The table below lists the calculated band gap, volume per atom and density of 12 crystals that contain tellurium, obtained with r2SCAN+D3(BJ) in the unnamed code. Mean atomic masses need no calculation of this kind, since they follow from the formula.

```
crystal     structure  band gap (eV)  mean atomic mass (u)  volume per atom (Å³)  density (g/cm³)
CdHg4Te4Se        R3m            0.0                150.41                 33.62            7.428
TaTe2        P6_3/mmc            0.0                145.38                 27.40            8.812
HgCdTe2           R3m            0.2                142.05                 34.72            6.794
Hg3TeS2         I-4m2            0.0                132.25                 28.51            7.704
PtWTe2Se2        P3m1            0.0                132.01                 23.37            9.380
BaSrTe2        P4/mmm            2.0                120.04                 40.30            4.946
NbTe2             R3m            0.0                116.04                 26.88            7.168
Sb2TeSe2          R3m            0.6                105.81                 28.87            6.087
TiW3Te4S4          Pm            0.0                103.17                 22.24            7.701
SiTe2            C2/c            0.5                 94.43                 34.75            4.512
Ti3Te4S2           P1            0.0                 79.79                 25.19            5.259
Ti2TeSe2S        P3m1            0.0                 68.89                 22.84            5.009
```

Next, set band gap against volume per atom. On the whole, the crystals with a larger band gap are those with a larger volume per atom. Sb2TeSe2 runs against this trend. Its band gap is larger than that of HgCdTe2 (0.6 eV against 0.2 eV), yet its volume per atom is smaller (28.87 Å³ against 34.72 Å³).

At the top of the range stands BaSrTe2, with a volume per atom of 40.30 Å³. At the bottom stands TiW3Te4S4, with 22.24 Å³. If only the 3 crystals that contain titanium are taken, the mean volume per atom is 23.42 Å³. Without them it is 30.94 Å³.

As for making these crystals, the calculations leave the question open. Some of them exist only on paper.